Below are 13 crystals of three elements. The columns give their band gap and volume per atom. These values come from r2SCAN+rVV10 calculations in VASP. Mean atomic mass is taken from the formula. It is not part of the computed results.

| crystal | structure | band gap (eV) | volume per atom (Å³) | mean atomic mass (u) |
|---|---|---|---|---|
| ZrSnI6 | Fm-3m | 1.83 | 53.03 | 121.42 |
| SrSiI6 | R-3m | 0.17 | 43.45 | 109.64 |
| SrHfBr6 | Fm-3m | 3.33 | 43.95 | 93.19 |
| NaScTe2 | P4/mmm | 0.00 | 27.09 | 80.79 |
| Tl2GeF4 | P-42m | 2.15 | 21.10 | 79.63 |
| LaAgS2 | I4_1/amd | 1.33 | 23.87 | 77.72 |
| Be2Sb3P | P-6m2 | 0.00 | 21.31 | 69.05 |
| Be2TeSe4 | I4/mmm | 0.00 | 23.45 | 65.93 |
| K3SI | Pm-3m | 2.10 | 41.78 | 55.25 |
| Al2SbP3 | P-3m1 | 0.00 | 17.91 | 44.77 |
| YCuF4 | I-4 | 1.72 | 12.15 | 38.07 |
| BaTeH6 | Fm-3m | 1.56 | 23.31 | 33.87 |
| ScAlH6 | Fm-3m | 2.73 | 11.92 | 9.75 |

The volume per atom ranges from 11.92 Å³ to 53.03 Å³. The low end is ScAlH6. The high end is ZrSnI6. Crystals with a higher mean atomic mass mostly have a larger volume per atom as well. This is a tendency, not a strict rule. Tl2GeF4 and K3SI go against this tendency. Tl2GeF4 has the higher mean atomic mass, 79.63 u against 55.25 u. Yet its volume per atom is smaller, 21.10 Å³ against 41.78 Å³. Among the crystals here, 3 contain iodine. For these, the volume per atom averages 46.09 Å³. For all others it averages 22.61 Å³.